## Crystals that contain silicon and their calculated formation energy, density and effective electron mass

Listed below are formation energy, density and effective electron mass for 10 crystals that contain silicon. None of the values is measured, since all come from r2SCAN+D3(BJ) calculations in the unnamed code.

```
crystal            formation energy (eV/atom)  density (g/cm³)  electron mass (mₑ)
Cd2SiSnO6 (R3)                         -1.942            6.752                0.25
SiGeSn2O8 (P-1)                        -2.095            6.378                0.27
ZnGa2SiO6 (I4/m)                       -1.756            5.396                0.31
Mg2SiSnO6 (R3)                         -2.656            4.918                0.41
Si3CN4 (Pm)                            -0.513            3.004                0.52
SiTeS (Ima2)                           -0.407            3.410                0.53
SiCN2 (Pmn2_1)                         -0.109            3.189                0.59
SiS2 (Ibam)                            -0.829            2.103                0.87
ScSiSe3 (R-3)                          -1.229            4.257                0.90
Ca2TiSiO6 (Fm-3m)                      -3.346            4.151                1.08
```

- The data show a tendency for the effective electron mass and the density to move in opposite directions. A crystal with a larger effective electron mass mostly has a lower density.
- One exception concerns ScSiSe3 and Si3CN4. Of the two, ScSiSe3 has the larger effective electron mass, at 0.90 mₑ compared with 0.52 mₑ. Its density of 4.257 g/cm³ is nevertheless higher than the 3.004 g/cm³ found for Si3CN4.
- Across the table, the density is highest for Cd2SiSnO6 and lowest for SiS2. The two values are 6.752 g/cm³ and 2.103 g/cm³.